# Crystals that contain antimony: calculated mean nearest-neighbour distance and formation energy

We calculated the mean nearest-neighbour distance and formation energy of 11 crystals that contain antimony at the PBEsol level with VASP. The values are listed in the table below. We note that the mean atomic mass follows from the composition and was not computed.

| crystal | structure | mean nearest-neighbour distance (Å) | formation energy (eV/atom) | mean atomic mass (u) |
|---|---|---|---|---|
| SiSnSb2 | P4/mmm | 3.0467 | 0.250 | 98 |
| SrHfCd4Sb4 | P2/m | 2.9642 | −0.213 | 120 |
| AlGaIn2Sb4 | Amm2 | 2.7097 | −0.075 | 102 |
| LuSbP | C2 | 2.6946 | −0.767 | 109 |
| Ga2In3Sb3As2 | R3m | 2.6530 | −0.069 | 100 |
| Cu12Sn3Sb | Pmm2 | 2.5991 | −0.007 | 78 |
| Al5InSbAs5 | Pm | 2.4909 | −0.318 | 62 |
| AlGa2SbAs2 | Pmn2_1 | 2.4823 | −0.257 | 73 |
| ScBSb2 | P3m1 | 2.4009 | 0.184 | 75 |
| BSi2Sb | I-42d | 2.1778 | 0.133 | 47 |
| ScAlSb2O6 | R3m | 1.9585 | −2.319 | 41 |

The formation energy ranges from −2.319 eV/atom for ScAlSb2O6 to 0.250 eV/atom for SiSnSb2. Within this set, the mean nearest-neighbour distance shows no systematic dependence on the formation energy. A mean formation energy of −0.742 eV/atom is found for the 4 crystals that contain aluminium, and a mean of −0.070 eV/atom for all others.